### Calculated density of states near the Fermi level and work function for films with (11-20) faces

The table lists the density of states near the Fermi level and work function of 15 films with (11-20) faces. All values were calculated with PBEsol in VASP 6.6.1.

```
crystal           crystal structure                    film  DOS within 0.2 eV of the Fermi level (states/eV per atom)  work function (eV)
PtRh(11-20)                    R-3m                   5.4 Å                                                        2.0                 5.2
Lu(11-20)                       hcp                  10.4 Å                                                        1.7                 3.1
Zr3Nb2(11-20)                     –  8 Å, Nb at the surface                                                        1.4                 4.2
NiCuRu2(11-20)                 R-3m                   6.5 Å                                                        1.3                 4.7
HfTa(11-20)                    R-3m                   6.1 Å                                                        1.2                 3.4
LaCu2(11-20)                 P6/mmm                   4.3 Å                                                        1.0                 3.6
BaPtSb(11-20)                 P-6m2                   4.5 Å                                                        0.9                 3.6
VN(11-20)                   WC type                   5.4 Å                                                        0.8                 4.1
HfVN2(11-20)                  P-6m2                   7.3 Å                                                        0.7                 3.9
V2C(11-20)                CdI2 type                   7.2 Å                                                        0.7                 3.8
Sr2N(11-20)                    R-3m                   5.7 Å                                                        0.6                 2.3
ScBC(11-20)                P6_3/mmc                   8.7 Å                                                        0.4                 3.5
AgAu(11-20)                    R-3m                   7.2 Å                                                        0.3                 4.7
Al2CuSiN4(11-20)              P-6m2                   4.7 Å                                                        0.3                 4.9
Sn(11-20)                       R-3        18.3 Å, H-capped                                                        0.1                 4.4
```

Sorting by density of states near the Fermi level gives no clear order in the work function. The work function ranges from 2.3 eV for Sr2N(11-20) to 5.2 eV for PtRh(11-20).